Lattice parameters a of crystals with the zinc-blende structure

The lattice parameters a below are computed values. We got them with revPBE in VASP, for 15 crystals with the zinc-blende structure. The mean atomic mass is just the formula, worked out. No calculation needed.

```
crystal,mean atomic mass (u),a (Å)
GaGe,71.2,5.85
InAs,94.9,6.24
BeTe,68.3,5.71
HgS,116.3,6.06
ZnS,48.7,5.50
BeS,20.5,4.91
AlP,29.0,5.53
CuI,95.2,6.16
HgSe,139.8,6.34
AlN,20.5,4.42
CdSe,95.7,6.27
ZnSe,72.2,5.79
SiC,20.0,4.39
BAs,42.9,4.84
HgTe,164.1,6.73
```

Now compare the lattice parameter a with the mean atomic mass. A larger lattice parameter a mostly comes with a higher mean atomic mass. Here's an exception. The lattice parameter a of InAs, 6.24 Å, is larger than the 6.06 Å of HgS. Even so, the mean atomic mass of InAs is lower: 94.9 u, where HgS has 116.3 u. For the lattice parameter a, the two ends are HgTe at 6.73 Å and SiC at 4.39 Å. Follow one element down its group: HgS 6.06 Å, HgSe 6.34 Å, HgTe 6.73 Å. The lattice parameter a increases at every step. There are 3 crystals here that contain mercury. On average their lattice parameter a is 6.38 Å, against 5.47 Å for the remaining ones.